**Calculated maximum gap near the Fermi level and maximum shift of a host atom of point defects in crystals that contain sulfur**

The table brings together 15 point defects in crystals that contain sulfur and their maximum gap near the Fermi level and maximum shift of a host atom, every figure the result of a calculation with PBEsol, run in GPAW 26.7.0.

| crystal | crystal structure | defect | max. gap near the Fermi level (eV) | max. shift of a host atom (Å) |
|---|---|---|---|---|
| GePbS3 | – | Pb vacancy, sheet, cell of 19 atoms | 1.3 | 1.00 |
| GaCuTeS | R3m | Cu-on-Ga antisite, cell of 28 atoms | 0.4 | 0.11 |
| Ge4Se3S | – | Ge vacancy (next to 2 S and 3 Se), sheet, cell of 31 atoms | 1.0 | 0.32 |
| Ga6Te3SeS2 | – | Te-on-S antisite, sheet, cell of 36 atoms | 1.1 | 0.13 |
| BiSbTe2S | – | S vacancy (next to 2 Bi and 4 Sb), sheet, cell of 19 atoms | 0.6 | 0.17 |
| La3AgSiS7 | P6_3 | Ar interstitial, cell of 25 atoms | 1.8 | 1.07 |
| Ga2SeS | – | S-on-Ga antisite (next to 1 Ga and 3 Se), sheet, cell of 36 atoms | 1.6 | 0.61 |
| SrLa2Se2S2 | Cc | Sr vacancy, cell of 27 atoms | 1.0 | 0.68 |
| LiAlS2 | R3m | H interstitial, cell of 29 atoms | 1.6 | 0.32 |
| PtSnSeS3 | Ima2 | S-on-Pt antisite, cell of 24 atoms | 0.4 | 0.10 |
| LiGa2CuS4 | I-42m | Cu-on-Li antisite, cell of 32 atoms | 0.8 | 0.08 |
| Ga4TeSeS2 | – | S-on-Se antisite, sheet, cell of 32 atoms | 1.5 | 0.05 |
| NaCrS2 | R-3m | Cr vacancy, cell of 27 atoms | 0.5 | 0.21 |
| PtS | P4_2/mmc | Pt interstitial, +1.5% biaxial strain in the (001) plane, cell of 33 atoms | 0.3 | 1.21 |
| GaCuSeS | I2_12_12_1 | Se interstitial, cell of 33 atoms | 0.5 | 0.96 |

Of all the crystals here, the Ar interstitial in La3AgSiS7 has the largest maximum gap near the Fermi level, at 1.8 eV, and the Pt interstitial in PtS the smallest maximum gap near the Fermi level, at 0.3 eV. There is no obvious pattern linking the maximum shift of a host atom to the maximum gap near the Fermi level in this set. A mean maximum gap near the Fermi level of 0.6 eV for the 3 crystals that contain copper compares with 1.1 eV for all the others.